Below are 9 films with (010) faces. The surface energy, electron affinity and ionisation energy shown for them are PBEsol results from VASP.

| crystal | crystal structure | film | surface energy (J/m²) | electron affinity (eV) | ionisation energy (eV) |
|---|---|---|---|---|---|
| Al2In3As3P2(010) | Cm | 8.3 Å | 0.679 | 4.066 | 5.3 |
| YTaO4(010) | P2/c | 16.3 Å | 0.741 | 3.563 | 7.6 |
| CuAgS(010) | Pnma | 7.9 Å | 0.345 | 4.123 | 5.5 |
| Si7C(010) | Cm | 3.6 Å | 1.044 | 4.424 | 5.1 |
| ZrO2(010) | Pnma | 3.4 Å | 1.004 | 2.887 | 7.2 |
| Ga2InAsP2(010) | Imm2 | 4.0 Å | 0.585 | 3.775 | 5.0 |
| AlInB2Sb4(010) | Cm | 4.0 Å | 0.387 | 4.159 | 5.1 |
| SiO2(010) | Pna2_1 | 10.6 Å | 2.034 | 4.302 | 8.0 |
| Y2Sc3N5(010) | Immm | 9.3 Å | 1.168 | 3.272 | 3.3 |

In the table, SiO2(010) has the highest surface energy. That value is 2.034 J/m². At the other end sits CuAgS(010), with 0.345 J/m². Sorting by surface energy does not sort the ionisation energy. The two look unrelated in this set of crystals. Group the crystals. The 3 that contain oxygen have a mean surface energy of 1.260 J/m². The remaining ones have a mean of 0.701 J/m².